The densities of states near the Fermi level listed here for 11 crystals that contain titanium are calculated values. We obtained them with r2SCAN in VASP. All crystal structures were first relaxed with PBEsol, and the calculations were then done on those structures. Keep in mind that the mean atomic mass is fixed by the formula alone and is not a calculated result.

| crystal | structure | DOS within 0.2 eV of the Fermi level (states/eV per atom) | mean atomic mass (u) |
|---|---|---|---|
| TiNbMo2 | P2/m | 1.1 | 83.17 |
| HfTiRu3 | P4mm | 1.0 | 105.91 |
| ZrTiIr4 | F-43m | 1.0 | 151.33 |
| TiAlCoNi | Pmmm | 0.7 | 48.12 |
| TiAl2CoNi2 | Amm2 | 0.6 | 46.36 |
| TiAl3 | I4/mmm | 0.4 | 32.20 |
| TiAlAg6 | Pmm2 | 0.4 | 90.26 |
| ZrHfTi2N4 | Cm | 0.4 | 52.68 |
| ZrTiN2 | Pmmn | 0.4 | 41.78 |
| Ti4C3N | Pm-3m | 0.2 | 30.19 |
| Sr2TiRuO6 | P4/mmm | 0.1 | 42.02 |

Of the crystals listed, TiNbMo2 has the highest density of states near the Fermi level (1.1 states/eV per atom) and Sr2TiRuO6 the lowest (0.1 states/eV per atom). As a rule, the density of states near the Fermi level is higher where the mean atomic mass is higher. This is a tendency, not a strict law. TiAlAg6 and TiAlCoNi are an example where the tendency fails: the mean atomic mass of TiAlAg6 is higher (90.26 u against 48.12 u), and still its density of states near the Fermi level, 0.4 states/eV per atom, is lower than the 0.7 states/eV per atom found for TiAlCoNi. If you separate the 3 crystals that contain nitrogen from the others, their mean density of states near the Fermi level is 0.3 states/eV per atom, against 0.7 states/eV per atom for the remainder.